**Calculated shear modulus, elastic constant C11, density and Poisson's ratio of crystals of two elements**

The table lists 10 crystals of two elements with their shear modulus, elastic constant C11, density and Poisson's ratio. All values were calculated with PBEsol in VASP.

```
crystal             shear modulus (GPa)  C11 (GPa)  density (g/cm³)  Poisson's ratio
Ru3Si2 (P-3m1)                     70.9      349.4              8.7           0.3633
Ni3Ru (Cu3Au type)                109.2      347.6             10.3           0.3151
NbCo (CsCl type)                   51.5      254.0              8.9           0.3847
CuAg (P3m1)                        40.3      196.3             10.0           0.3641
MnAl2 (fluorite)                   30.0      115.0              3.6           0.3356
AlSb (NiAs type)                   21.2       92.1              5.3           0.3570
BaIn3 (Cu3Au type)                 23.3       61.7              6.8           0.2378
MgTe (R3m)                         11.4       53.1              3.8           0.3591
TlCl (rock salt)                    7.6       51.1              6.3           0.3536
Li3Ag (Fm-3m)                       8.2       30.1              3.3           0.3668
```

- Ni3Ru has the highest density, with 10.3 g/cm³. Li3Ag has the lowest, with 3.3 g/cm³.
- In most cases, the crystal with the higher density also has the higher shear modulus. Some pairs break this pattern.
- Against the trend, the shear modulus of TlCl is lower than that of MnAl2, at 7.6 GPa against 30.0 GPa. This holds although the density of TlCl is higher, at 6.3 g/cm³ against 3.6 g/cm³.